optB86b-vdW calculations in VASP gave the lattice parameter a, Poisson's ratio, bulk modulus and shear modulus listed here for 7 crystals with the rock-salt structure.

```json
[
  {"crystal": "YBi", "a (Å)": 6.280, "Poisson's ratio": 0.26, "bulk modulus (GPa)": 57.8, "shear modulus (GPa)": 32},
  {"crystal": "YSb", "a (Å)": 6.161, "Poisson's ratio": 0.26, "bulk modulus (GPa)": 63.8, "shear modulus (GPa)": 37},
  {"crystal": "NbGe", "a (Å)": 5.256, "Poisson's ratio": 0.34, "bulk modulus (GPa)": 147.4, "shear modulus (GPa)": 53},
  {"crystal": "YAs", "a (Å)": 5.791, "Poisson's ratio": 0.23, "bulk modulus (GPa)": 80.8, "shear modulus (GPa)": 54},
  {"crystal": "YP", "a (Å)": 5.640, "Poisson's ratio": 0.22, "bulk modulus (GPa)": 90.0, "shear modulus (GPa)": 62},
  {"crystal": "YN", "a (Å)": 4.879, "Poisson's ratio": 0.20, "bulk modulus (GPa)": 167.8, "shear modulus (GPa)": 127},
  {"crystal": "ScN", "a (Å)": 4.492, "Poisson's ratio": 0.19, "bulk modulus (GPa)": 209.7, "shear modulus (GPa)": 164}
]
```

At 0.34, the Poisson's ratio of NbGe is the highest in the table. At 0.19, that of ScN is the lowest. Poisson's ratio and shear modulus mostly run opposite: a higher Poisson's ratio usually comes with a lower shear modulus. NbGe and YBi are an exception. With 0.34 against 0.26, NbGe has the higher Poisson's ratio, yet its shear modulus of 53 GPa is higher than the 32 GPa of YBi.